The ionisation energy and minimum direct gap given below for 8 films with (11-20) faces come from calculations with PBEsol in GPAW.

| crystal | crystal structure | film | ionisation energy (eV) | minimum direct gap (eV) |
|---|---|---|---|---|
| Ge2SnS3(11-20) | P3m1 | 5.8 Å | 4.5 | 0.709 |
| GeSnTeS(11-20) | R3m | 8.2 Å | 4.7 | 0.771 |
| BeGeAs2(11-20) | P3m1 | 7.6 Å | 5.2 | 1.016 |
| Si2Ge(11-20) | P3m1 | 5.9 Å, H-capped | 4.7 | 1.410 |
| ZnCdTe2(11-20) | R3m | 4.4 Å | 5.4 | 2.157 |
| MgZnSe2(11-20) | – | 10 Å, Se at the surface | 6.0 | 2.265 |
| Zn2BeS3(11-20) | P3m1 | 3.7 Å | 6.4 | 3.374 |
| LuF3(11-20) | P-3m1 | 5.8 Å | 7.5 | 5.828 |

- Of all the crystals listed, LuF3(11-20) has the highest ionisation energy (7.5 eV) and Ge2SnS3(11-20) the lowest (4.5 eV).
- The minimum direct gap tends to follow the ionisation energy, being larger for most crystals whose ionisation energy is higher.
- BeGeAs2(11-20) and Si2Ge(11-20) run against this tendency. Although the ionisation energy of BeGeAs2(11-20) is higher, 5.2 eV as against 4.7 eV, its minimum direct gap (1.016 eV) is smaller than that of Si2Ge(11-20) (1.410 eV).
- Averaged over the 4 crystals that contain germanium, the ionisation energy is 4.8 eV, whereas the remaining crystals average 6.3 eV.